Each row gives bulk modulus, minimum optical phonon frequency and Young's modulus for one of 12 crystals of space group Pnma. The numbers were calculated with MACE-MPA-0, using MACE 0.3.16.

```
crystal  bulk modulus (GPa)  min. optical phonon at Γ (cm⁻¹)  Young's modulus (GPa)
SrInSn                   33                            40.65                   36.7
SrGaIn                   35                            47.68                   52.2
CuBiTe2                  38                            17.77                   34.8
ScAlAs2                  59                            53.33                   74.8
CaOsS3                   74                           -48.09                   83.5
SrCaO2                   84                            44.48                  103.9
ZrTaSi                  163                            92.05                  247.1
MgHfO3                  171                          -112.41                  237.5
TiTaSi                  176                            93.72                  241.8
HfTaSi                  183                            81.71                  255.3
Co2PdB                  211                            61.34                  181.8
Co2NiB                  232                           118.45                  246.1
```

Where the Young's modulus is higher, the bulk modulus is usually higher too. ZrTaSi and Co2PdB go against this tendency. ZrTaSi has the higher Young's modulus (247.1 GPa against 181.8 GPa), but its bulk modulus is lower (163 GPa against 211 GPa). The 3 crystals that contain silicon have a mean Young's modulus of 248.1 GPa. The others average 116.8 GPa. A negative frequency in the table below is an imaginary one. Its presence tells us the structure cannot stay in this form.